What follows is a table of mean nearest-neighbour distance and band gap for 16 crystals of space group Cm, computed with Quantum ESPRESSO at the PBEsol level. The mean atomic mass in the table is not a result of the calculations but follows directly from the chemical formula.

<table>
<tr><th>crystal</th><th>mean nearest-neighbour distance (Å)</th><th>band gap (eV)</th><th>mean atomic mass (u)</th></tr>
<tr><td>Hg3PbTe4</td><td>2.83</td><td>0.60</td><td>165</td></tr>
<tr><td>Sn2TeS</td><td>2.94</td><td>0.00</td><td>99</td></tr>
<tr><td>HfWN2</td><td>2.19</td><td>0.00</td><td>98</td></tr>
<tr><td>In2Ag2Si</td><td>2.80</td><td>0.00</td><td>95</td></tr>
<tr><td>Mg6Bi3Sb</td><td>2.92</td><td>0.00</td><td>89</td></tr>
<tr><td>In4SbP2N</td><td>2.40</td><td>0.00</td><td>82</td></tr>
<tr><td>Zr2Hf4CN5</td><td>2.25</td><td>0.00</td><td>82</td></tr>
<tr><td>Ta3Nb2C5</td><td>2.25</td><td>0.00</td><td>79</td></tr>
<tr><td>Ga3In2As3P2</td><td>2.43</td><td>0.38</td><td>73</td></tr>
<tr><td>AlGaSe3</td><td>2.44</td><td>0.69</td><td>67</td></tr>
<tr><td>YGaIn4N6</td><td>2.07</td><td>0.64</td><td>58</td></tr>
<tr><td>Ga7AsP6</td><td>2.36</td><td>1.39</td><td>53</td></tr>
<tr><td>AlGa2AsP2</td><td>2.37</td><td>1.35</td><td>51</td></tr>
<tr><td>Y4Sc2GaInN8</td><td>2.27</td><td>0.72</td><td>46</td></tr>
<tr><td>Cd2MoSiO7</td><td>1.79</td><td>2.29</td><td>42</td></tr>
<tr><td>GaInB2N4</td><td>1.70</td><td>1.91</td><td>33</td></tr>
</table>

As a rule, though not without exceptions, the crystals whose band gap is larger are those whose mean atomic mass is lower. One departure from this trend is Hg3PbTe4: its band gap of 0.60 eV is larger than that of In4SbP2N (0.00 eV), yet its mean atomic mass, 165 u, is higher than the 82 u of In4SbP2N. Taken together, the 7 crystals in the table that contain gallium reach a mean band gap of 1.01 eV, while the others average 0.32 eV.